We calculated the band gaps of 18 crystals that contain gallium with PBE+D3, using Quantum ESPRESSO, and collected the results in the table below. The crystal structures used here had been relaxed beforehand with PBEsol. The mean atomic mass is not a calculated result. It follows directly from the formula.

\begin{tabular}{lrrr}
\hline
crystal & structure & band gap (eV) & mean atomic mass (u) \\
\hline
GaIn2Sb2As & Imm2 & 0.000 & 103 \\
Ga6PN5 & P3m1 & 0.000 & 43 \\
Al2Ga5SbAs6 & R3m & 0.000 & 70 \\
Ga5InSbAs5 & P3m1 & 0.000 & 80 \\
GaInSb2 & P3m1 & 0.000 & 107 \\
Ga3As2N & I-4m2 & 0.000 & 62 \\
GaInSb2 & P-4m2 & 0.000 & 107 \\
Ga2BiAs & R3m & 0.000 & 106 \\
GaAlSb2 & P3m1 & 0.333 & 85 \\
Al2Ga2InSb5 & Imm2 & 0.340 & 92 \\
Ga2S3 & R-3c & 0.639 & 47 \\
GaInP2 & R3m & 0.726 & 62 \\
Ga3As2P & I-4m2 & 0.904 & 65 \\
GaAlAs2 & P-4m2 & 1.085 & 62 \\
GaP & zinc blende & 1.580 & 50 \\
GaInO3 & R32 & 1.699 & 47 \\
Ga2O3 & R-3c & 2.774 & 37 \\
AlGaO3 & R32 & 4.115 & 29 \\
\hline
\end{tabular}

The mean band gap is 2.863 eV for the group of 3 crystals that contain oxygen, against 0.374 eV outside that group. The mean atomic mass and the band gap mostly move in opposite directions here. A crystal with a higher mean atomic mass usually has a smaller band gap. For Ga3As2P against Ga6PN5 it works the other way: the higher mean atomic mass belongs to Ga3As2P (65 u against 43 u), but the band gap of Ga3As2P is larger (0.904 eV against 0.000 eV).